The density of states near the Fermi level, minimum optical phonon frequency and shear modulus of crystals of space group I4/mmm that contain vanadium as calculated

The density of states near the Fermi level, minimum optical phonon frequency and shear modulus shown in the table for 10 crystals of space group I4/mmm that contain vanadium are not measured but computed, using PBEsol as implemented in the unnamed plane-wave code.

```
crystal,DOS within 0.2 eV of the Fermi level (states/eV per atom),min. optical phonon at Γ (cm⁻¹),shear modulus (GPa)
TaV6,1.6,43.9,37
V3Pd2,0.9,102.6,62
Nb7V,1.5,107.8,30
VRh8,1.1,142.8,167
V7Ni,1.0,162.1,68
V2In,0.7,163.2,91
ZrV2C3,0.6,208.3,184
V2Ga,0.9,217.3,92
Ti3VC4,0.3,271.1,204
V2Al,0.9,273.6,99
```

- On the whole, the minimum optical phonon frequency and the shear modulus rise together: where the minimum optical phonon frequency is higher, the shear modulus is mostly higher too, with some exceptions.
- V2In and VRh8 run against this tendency. V2In has the higher minimum optical phonon frequency (163.2 cm⁻¹ against 142.8 cm⁻¹), while its shear modulus of 91 GPa is lower than the 167 GPa of VRh8.
- Ti3VC4 and V2Al have nearly the same minimum optical phonon frequency, 271.1 cm⁻¹ and 273.6 cm⁻¹, yet their shear modulus differs clearly, at 204 GPa and 99 GPa respectively.
- Along V2Al 99 GPa, V2Ga 92 GPa, V2In 91 GPa, where only one element changes down its group, the shear modulus decreases from each crystal to the next.
- The two ends of the table in shear modulus are Ti3VC4, with 204 GPa, and Nb7V, with 30 GPa, the former having the highest shear modulus and the latter the lowest shear modulus.